### Computed mean nearest-neighbour distance and density of crystals of three elements

Calculated values of mean nearest-neighbour distance and density follow for 17 crystals of three elements. Method: PET-OMat-S. Program: UPET 0.3.1. Mean atomic mass comes from the chemical formula, not from the calculations.

| crystal | structure | mean nearest-neighbour distance (Å) | mean atomic mass (u) | density (g/cm³) |
|---|---|---|---|---|
| TaCrN | P4/nmm | 2.10 | 82.32 | 12.16 |
| CrWB2 | Amm2 | 2.03 | 64.36 | 11.22 |
| Nb3AlCo8 | R3m | 2.48 | 64.76 | 8.63 |
| PbSbO3 | cubic perovskite | 2.28 | 75.39 | 8.38 |
| NiMoP | P-62m | 2.30 | 61.87 | 8.33 |
| Fe7Co4Ni3 | P4/mmm | 2.46 | 57.34 | 8.31 |
| TiRuTe | half-Heusler | 2.66 | 92.18 | 7.97 |
| ZrTiGe2 | P-6m2 | 2.65 | 71.09 | 6.17 |
| V2CN | R-3m | 2.05 | 31.98 | 5.96 |
| In2TeS2 | C2 | 2.65 | 84.27 | 5.30 |
| Zn2TeSe | Pmc2_1 | 2.54 | 84.33 | 5.28 |
| NbPSe4 | Cmmm | 2.55 | 73.29 | 5.12 |
| NbAlC2 | P3m1 | 2.06 | 35.98 | 4.87 |
| SiGeSn2 | R3m | 2.65 | 84.53 | 4.84 |
| Zn5Se2S3 | I-4m2 | 2.40 | 58.10 | 4.48 |
| GaAl3N4 | I-42m | 1.91 | 25.84 | 3.93 |
| NaLi3H4 | Pmmm | 2.05 | 5.98 | 1.03 |

The mean nearest-neighbour distance ranges from 1.91 Å for GaAl3N4 to 2.66 Å for TiRuTe. Sorting by mean nearest-neighbour distance roughly sorts by mean atomic mass too. A larger mean nearest-neighbour distance mostly means a higher mean atomic mass. Compare Nb3AlCo8 and TaCrN. Mean nearest-neighbour distance: 2.48 Å and 2.10 Å. Mean atomic mass: 64.76 u and 82.32 u. So Nb3AlCo8 has the larger mean nearest-neighbour distance but the lower mean atomic mass.